Here the calculated band gaps are shown for 7 crystals with the half-Heusler structure. The values come from PBEsol calculations carried out in Elk. Unlike the other columns, the mean atomic mass needs no calculation, since it is fixed by the formula alone. The band gaps obtained with PBEsol usually fall below those found in measurements.

```
crystal  band gap (eV)  mean atomic mass (u)
LiMgP            1.404                  20.7
NbFeSb           0.524                  90.2
ZrNF             3.212                  41.4
TiRhSb           0.757                  90.8
TiOsTe           0.608                 121.9
TiCoSb           1.107                  76.2
TiIrSb           0.824                 120.6
```

Looking at the band gap column, ZrNF comes out on top with 3.212 eV and NbFeSb at the bottom with 0.524 eV. In this table, a larger band gap mostly goes along with a lower mean atomic mass.

One exception is TiIrSb compared with NbFeSb: its band gap is larger, 0.824 eV against 0.524 eV, but its mean atomic mass of 120.6 u is higher than the 90.2 u of NbFeSb. Among the crystals, 4 contain antimony. Their mean band gap is 0.803 eV, compared with 1.741 eV for the remaining ones. No steady trend in the band gap is seen in the series TiCoSb 1.107 eV, TiRhSb 0.757 eV, TiIrSb 0.824 eV, even though only one element is replaced by the next one down its group.